## A comparison of band gap and formation energy among crystals of space group Pmm2 that contain oxygen

The entries of the following table give the band gap and formation energy of 8 crystals of space group Pmm2 that contain oxygen, as computed with PBE in Quantum ESPRESSO 7.5. The mean atomic mass given in the table is not a calculated result but follows directly from the chemical formula.

```
crystal    band gap (eV)  formation energy (eV/atom)  mean atomic mass (u)
LiNbSO              0.00                      -1.497                    37
InCuSO              0.00                      -0.651                    57
W3MoO12             0.39                      -2.085                    52
W3SeO12             0.59                      -1.589                    51
Li2TiWO6            1.34                      -2.365                    34
TaAlPb2O6           1.64                      -2.186                    72
Ta2O5               2.05                      -2.795                    63
CaZr2SnO6           2.95                      -2.808                    44
```

On the whole, the band gap runs against the formation energy, with crystals of higher formation energy mostly showing a smaller band gap. Comparing W3SeO12 with W3MoO12 shows a departure from the tendency: W3SeO12 has the higher formation energy (-1.589 eV/atom versus -2.085 eV/atom) but the larger band gap (0.59 eV versus 0.39 eV).